Computed shear modulus and elastic constant C33 of crystals that contain hafnium

Here we have 18 crystals that contain hafnium, and the table gives their shear modulus and elastic constant C33 as we calculate them with SevenNet-l3i5 in SevenNet 0.13.0. The formula alone fixes the mean atomic mass, so that column needs no calculation.

```
crystal     structure  mean atomic mass (u)  shear modulus (GPa)  C33 (GPa)
Hf2Nb2CrC5        R3m                 65.48               150.60        403
ZrHf2NbN4       I-4m2                 74.64               103.44        500
Ba2HfGeO6      P4/mmm                 62.18               100.38        262
Zr3Hf2O10        R-3m                 52.71                98.76        322
Zr2Hf3B4N         R3m                 77.52                92.82        281
HfTiVN3          P3m1                 53.22                87.23        335
Ba2HfVO6       P4/mmm                 60.01                85.76        298
HfNb2V2N5        I4mm                 53.62                84.33        522
HfCoPt6        P4/mmm                175.99                77.94        313
ZrHfPb2O6      P4/mmm                 78.01                77.57        303
HfTiCrN3         P3m1                 53.40                66.24        226
HfGe2SnO8         I-4                 47.54                63.97        238
HfCrCN            R3m                 64.13                60.21        320
Zr3Hf3AlGe        R-3                113.59                37.90        147
Hf5Se4           I4/m                134.26                35.13        150
KLaHf2Se6      P4/mmm                100.88                22.47        130
Zr2HfGeSe8      P-42m                 88.78                12.90        111
Hf2VRe3      P6_3/mmc                161.09                 9.68        258
```

- HfNb2V2N5 has the highest elastic constant C33 in the table, 522 GPa, and Zr2HfGeSe8 has the lowest, 111 GPa.
- Shear modulus and elastic constant C33 tend to move together here: a higher shear modulus usually comes with a higher elastic constant C33.
- One exception shows up with Ba2HfGeO6 and HfNb2V2N5: Ba2HfGeO6 has the higher shear modulus (100.38 GPa against 84.33 GPa), and still its elastic constant C33 is lower, 262 GPa against 522 GPa.